Formation energy and volume per atom of crystals that contain gallium

For 15 crystals that contain gallium, the formation energy and volume per atom were calculated with PBEsol using VASP, and the results are collected in the table below.

```
crystal,formation energy (eV/atom),volume per atom (Å³)
AlGa2In2N5 (Imm2),-0.524,12.7
Ga3SbN4 (P-43m),-0.076,13.0
Ga3InAs3P (Amm2),-0.260,23.4
Al4Ga2Sb5N (P3m1),0.036,26.1
Ga3In4Sb4As3 (Cm),-0.134,29.2
GaTlTe2 (P4/mmm),-0.012,28.7
AlGaBi2 (Pmc2_1),0.096,31.8
Li2AlGaO4 (Pc),-2.450,10.5
GaIn2Te2Se (Immm),-0.302,26.2
Al3Ga2As5 (Imm2),-0.384,22.8
HfGa2Co2 (I4/mmm),-0.305,14.2
Ga2In4Sb3As3 (P3m1),-0.092,29.5
GaInN2 (Pna2_1),-0.315,13.3
YGa2InN4 (Pmmm),-0.362,11.8
Al2GaIn2As2P3 (Pm),-0.329,23.2
```

The largest volume per atom here is that of AlGaBi2, 31.8 Å³, and the smallest is found for Li2AlGaO4, 10.5 Å³. As the volume per atom becomes larger, the formation energy mostly becomes higher too, with some exceptions. GaIn2Te2Se and Ga3SbN4 go against this tendency. The volume per atom is larger for GaIn2Te2Se (26.2 Å³) than for Ga3SbN4 (13.0 Å³), whereas the formation energy of GaIn2Te2Se, -0.302 eV/atom, is lower than that of Ga3SbN4, -0.076 eV/atom. A further exception is Ga3In4Sb4As3 compared with Al4Ga2Sb5N: Ga3In4Sb4As3 has the larger volume per atom (29.2 Å³ against 26.1 Å³), yet its formation energy is lower (-0.134 eV/atom against 0.036 eV/atom). The mean volume per atom is 15.4 Å³ among the 5 crystals that contain nitrogen and 23.9 Å³ among the remainder.